Calculated Fermi velocity and minimum optical phonon frequency for crystals that contain gallium

Below are 10 crystals that contain gallium. For each, the table gives Fermi velocity and minimum optical phonon frequency as calculated with LDA in VASP.

| crystal | structure | mean Fermi velocity (×10⁵ m/s) | min. optical phonon at Γ (cm⁻¹) |
|---|---|---|---|
| SrGa2 | P6/mmm | 5.6 | 76.5 |
| Ga2Au | antifluorite | 11.2 | 149.0 |
| Li2GaRh | F-43m | 7.9 | 192.8 |
| GaCuS2 | P4/mmm | 7.3 | 68.2 |
| Li3Ga | Fm-3m | 8.3 | 214.9 |
| Ga2Cu | P4/mmm | 10.9 | 71.9 |
| LiGa2Ir | Heusler | 8.3 | 155.1 |
| TiNbGa2 | Pmmm | 4.7 | 90.2 |
| GaBSbAs | P3m1 | 8.4 | 33.2 |
| Ga2Pt | antifluorite | 10.7 | 171.7 |

There is no clear link between minimum optical phonon frequency and Fermi velocity here. The mean minimum optical phonon frequency is 187.6 cm⁻¹ over the 3 crystals that contain lithium. Over the others it is 94.4 cm⁻¹. For minimum optical phonon frequency, the top value is 214.9 cm⁻¹, for Li3Ga. The bottom value is 33.2 cm⁻¹, for GaBSbAs.